Calculated work function and layer spacing of sheets that contain zirconium

The data set covers 6 sheets that contain zirconium. For each of them the table gives the work function and layer spacing, calculated with LDA in CP2K 2026.2.

```
crystal                     form  work function (eV)  layer spacing (Å)
ZrTiSe4                 2 layers                5.52              5.942
ZrSnSe4                 2 layers                5.97              6.012
ZrTe2                   3 layers                5.14              6.606
ZrTe5                   2 layers                4.72              7.198
ZrCl     turned 180°, Cl over Cl                4.06              9.168
ZrTiBr2  turned 180°, Br over Ti                4.33              9.193
```

I find the largest layer spacing for ZrTiBr2 (9.193 Å) and the smallest layer spacing for ZrTiSe4 (5.942 Å). Most crystals with a larger work function come out with a smaller layer spacing. Against this tendency, the layer spacing of ZrSnSe4 (6.012 Å) is larger than that of ZrTiSe4 (5.942 Å), although ZrSnSe4 has a larger work function (5.97 eV against 5.52 eV).